### On the mean nearest-neighbour distance and density of states near the Fermi level of crystals that contain germanium

Using SIESTA with PBEsol, the mean nearest-neighbour distance and density of states near the Fermi level were computed for 17 crystals that contain germanium. The table below summarises the results.

```
crystal              mean nearest-neighbour distance (Å)  DOS within 0.2 eV of the Fermi level (states/eV per atom)
GeC (rock salt)                                   2.1894                                                       0.43
Ge3Sn4C3 (Imm2)                                   2.2230                                                       0.25
Ca3Hf3Ge2C2 (P-4m2)                               2.4412                                                       0.47
RuGe (Pnma)                                       2.4934                                                       0.78
Si4Ge3Sn3 (Imm2)                                  2.4969                                                       0.07
HfNb3Si3Ge (Pm)                                   2.5340                                                       0.55
VW2Si4Ge2 (C2/m)                                  2.5842                                                       0.32
LiLaZn4Ge4 (P4mm)                                 2.6108                                                       0.18
NbW2Si4Ge2 (C2/m)                                 2.6262                                                       0.28
VZn2Ge (P4/mmm)                                   2.6393                                                       0.82
GeSn8C (Imm2)                                     2.6445                                                       0.20
SrPtGe3 (I4mm)                                    2.6612                                                       0.32
NbGe2 (P6_222)                                    2.6696                                                       0.42
MoGe2 (I4/mmm)                                    2.6826                                                       0.25
Hf2SiGe (Pmma)                                    2.7138                                                       0.34
LiAg5Ge2 (Pm)                                     2.8173                                                       0.27
Al2Ge (CdI2 type)                                 2.8175                                                       0.41
```

The mean nearest-neighbour distance and the density of states near the Fermi level did not appear to be related in any clear way for these crystals. The crystals VZn2Ge and SrPtGe3 had nearly the same mean nearest-neighbour distance (2.6393 Å and 2.6612 Å) but clearly different values of density of states near the Fermi level (0.82 states/eV per atom and 0.32 states/eV per atom).